Results for crystals that contain magnesium: bulk modulus and electronic permittivity

This table gives calculated values of the bulk modulus and electronic permittivity for 10 crystals that contain magnesium. All calculations were carried out with PBEsol in the unnamed plane-wave code.

```
crystal,bulk modulus (GPa),electronic relative permittivity
NaMgF3 (cubic perovskite),73.95,2.0
Mg4TiSiO8 (F-43m),167.31,3.5
MgGeO3 (R-3),175.74,3.7
CaMgSn2O6 (R3),135.92,4.0
MgHfO3 (R-3),155.08,4.0
CaMg2ZnCd2S6 (Cm),56.83,5.0
Sr2MgS3 (P-3m1),59.45,5.2
Mg3ZnCd2Se3S3 (P31m),55.85,5.6
MgZnSe2 (Pmc2_1),55.10,5.9
Ca2Mg4Te3S3 (C2/m),43.23,6.7
```

The highest bulk modulus here is that of MgGeO3, 175.74 GPa, and the lowest is found for Ca2Mg4Te3S3, 43.23 GPa. On the whole, the electronic permittivity is lower where the bulk modulus is higher.

MgGeO3 and NaMgF3 go against this tendency. The bulk modulus is higher for MgGeO3 (175.74 GPa) than for NaMgF3 (73.95 GPa), whereas the electronic permittivity of MgGeO3, 3.7, is higher than that of NaMgF3, 2.0. The 4 crystals that contain oxygen have a mean bulk modulus of 158.51 GPa, compared with 57.40 GPa for the others.

Calculations of this kind do not tell us whether all of these crystals can actually be made, and some of them exist only on paper.